The table below lists the maximum atomic spin moment and change in volume per atom of 12 point defects in crystals that contain tin, all calculated with PBEsol in VASP 6.6.1.

| crystal | crystal structure | defect | max. spin moment of an atom (μB) | change in volume (%) |
|---|---|---|---|---|
| SiGeSnN4 | I2_12_12_1 | Al-doped, cell of 28 atoms | 0.069 | −2.052 |
| KLiSnN2 | P-4m2 | 16.7% In | 0.113 | 0.903 |
| ZnCdSnO4 | Imma | In-doped, cell of 28 atoms | 0.121 | −0.018 |
| GeSnS4 | I-4 | Sb-doped, cell of 30 atoms | 0.124 | 2.678 |
| Si3SnO8 | C2 | Al-doped, cell of 24 atoms | 0.134 | 11.315 |
| Co3GeSnS2 | R-3m | Sb-doped, cell of 28 atoms | 0.202 | 1.722 |
| Co3Sn2S2 | R-3m | In-doped, cell of 28 atoms | 0.248 | 0.085 |
| K4SnTe4 | P-43m | 25% As | 0.330 | −3.178 |
| CdSnO3 | R32 | Ag-doped, cell of 30 atoms | 0.400 | −0.169 |
| SnSiO4 | P2 | 4.17% N | 0.491 | −1.655 |
| SiGe2Sn3N8 | Pm | 16.7% V | 0.781 | −1.901 |
| Fe3Sn | P6_3/mmc | 25% Pb | 2.250 | 1.833 |

At the top of the range, the change in volume per atom of Al-doped Si3SnO8 is largest, at 11.315 %. At the bottom sits K4SnTe4 with 25% As, with −3.178 %. The maximum atomic spin moment does not follow the change in volume per atom in any obvious way here.